Here we look at 11 crystals of space group Pm-3m. Their density and volume per atom were calculated with LDA in Quantum ESPRESSO and are given in the table. The column with the mean atomic mass needs no calculation, since the formula fixes it.

| crystal | density (g/cm³) | mean atomic mass (u) | volume per atom (Å³) |
|---|---|---|---|
| TaO | 13.597 | 98.5 | 12.026 |
| Mg3ZnO4 | 4.606 | 25.3 | 9.115 |
| BaCd3O4 | 7.609 | 67.3 | 14.691 |
| Sc3InC | 4.917 | 52.3 | 17.676 |
| Sc3AlN | 3.602 | 35.2 | 16.213 |
| As | 6.469 | 74.9 | 19.231 |
| Mg4Se3O | 4.178 | 43.8 | 17.393 |
| GaAl3N4 | 5.109 | 25.8 | 8.398 |
| Mg3TeC | 4.112 | 42.5 | 17.163 |
| La4TeS3 | 6.163 | 97.4 | 26.249 |
| Y3AlC | 4.607 | 61.1 | 22.038 |

- The mean atomic mass and the density mostly rise together here.
- Not every pair fits. Mg4Se3O has a mean atomic mass of 43.8 u and GaAl3N4 one of 25.8 u, so the mean atomic mass of Mg4Se3O is higher, but the density of Mg4Se3O is lower: 4.178 g/cm³, compared with 5.109 g/cm³ for GaAl3N4.
- Although the atoms of Mg4Se3O are heavier, it is the less dense of the two because they take up more room, with a volume per atom of 17.393 Å³ against 8.398 Å³ for GaAl3N4. Density is the mean atomic mass divided by the volume per atom, so the extra room outweighs the extra mass.
- Averaged over the 4 crystals that contain oxygen, the density is 7.497 g/cm³. For the rest it is 4.997 g/cm³.
- A similar mean atomic mass does not mean a similar density: TaO has 98.5 u and La4TeS3 has 97.4 u, but their densities are 13.597 g/cm³ and 6.163 g/cm³.